Below you'll find 7 point defects in crystals that contain silicon with their density of states near the Fermi level and maximum shift of a host atom. These are calculated values. The method was r2SCAN, run in the unnamed code.

<table>
<tr><th>crystal</th><th>crystal structure</th><th>defect</th><th>DOS within 0.4 eV of the Fermi level (states/eV per atom)</th><th>max. shift of a host atom (Å)</th></tr>
<tr><td>Si3GeSnC3</td><td>P3m1</td><td>Ge-on-Si antisite (site 3 of 3), cell of 32 atoms</td><td>0.1</td><td>0.08</td></tr>
<tr><td>CaSi2</td><td>R-3m</td><td>Ca vacancy, −1.2% biaxial strain in the (0001) plane, cell of 47 atoms</td><td>0.1</td><td>0.11</td></tr>
<tr><td>Si5Ge3Sn6</td><td>Cm</td><td>Sn-on-Si antisite (next to 2 Si and 2 Sn), cell of 28 atoms</td><td>0.1</td><td>0.19</td></tr>
<tr><td>Zr2PtIr3Si4</td><td>P-4m2</td><td>Zr-on-Ir antisite (4-fold site), cell of 40 atoms</td><td>0.3</td><td>0.21</td></tr>
<tr><td>MoSiC2</td><td>P3m1</td><td>Si vacancy (site 1 of 2), cell of 31 atoms</td><td>0.4</td><td>0.23</td></tr>
<tr><td>BaSc4Si3</td><td>P4/mmm</td><td>Sc vacancy, cell of 31 atoms</td><td>0.7</td><td>0.25</td></tr>
<tr><td>SiGeSn</td><td>P3m1</td><td>Ge vacancy (next to 4 Si), cell of 23 atoms</td><td>0.2</td><td>2.18</td></tr>
</table>

For maximum shift of a host atom, the Ge vacancy in SiGeSn is at the top with 2.18 Å. The Ge-on-Si antisite in Si3GeSnC3 is at the bottom with 0.08 Å. Crystals with a higher density of states near the Fermi level mostly have a larger maximum shift of a host atom as well. It is a tendency, not a strict rule. The Si vacancy in MoSiC2 and the Ge vacancy in SiGeSn go against this. The Si vacancy in MoSiC2 has the higher density of states near the Fermi level, 0.4 states/eV per atom against 0.2 states/eV per atom. Yet its maximum shift of a host atom is smaller, 0.23 Å against 2.18 Å.